This table lists the maximum zone-centre phonon frequency without LO shift and minimum optical phonon frequency of 9 crystals of four elements, calculated with GFN1-xTB in tblite. The mean atomic mass column comes straight from the chemical formula, not from the calculations.

```
crystal,"max. phonon at Γ, no LO shift (cm⁻¹)",mean atomic mass (u),min. optical phonon at Γ (cm⁻¹)
Al3GaInP5 (Imm2),400.4,42.0,57.95
Al2Ga4As5P (Cm),388.1,61.5,44.84
AlGaIn6P8 (Pm),377.5,64.6,40.08
Al6GaAs6N (Imm2),398.4,49.7,36.81
Ga5InAs5P (Cm),323.9,72.4,34.47
Ga4SbAs2P3 (Cm),340.9,64.3,29.40
GaIn5As5N (P3m1),437.4,86.0,-28.71
ZrTi2MoS8 (C2/m),338.1,44.9,-79.56
GaB5P2N4 (Amm2),1312.3,20.1,-310.41
```

In this table, the maximum zone-centre phonon frequency without LO shift and the minimum optical phonon frequency don't seem to be related in any clear way. Among these, Al3GaInP5 has the highest minimum optical phonon frequency (57.95 cm⁻¹) and GaB5P2N4 has the lowest minimum optical phonon frequency (-310.41 cm⁻¹). For the 3 crystals that contain nitrogen, the mean minimum optical phonon frequency comes to -100.77 cm⁻¹. The remaining crystals average 21.20 cm⁻¹.

Heads-up on the phonon frequencies: negative entries mark imaginary frequencies, which show that the structure is unstable in this form.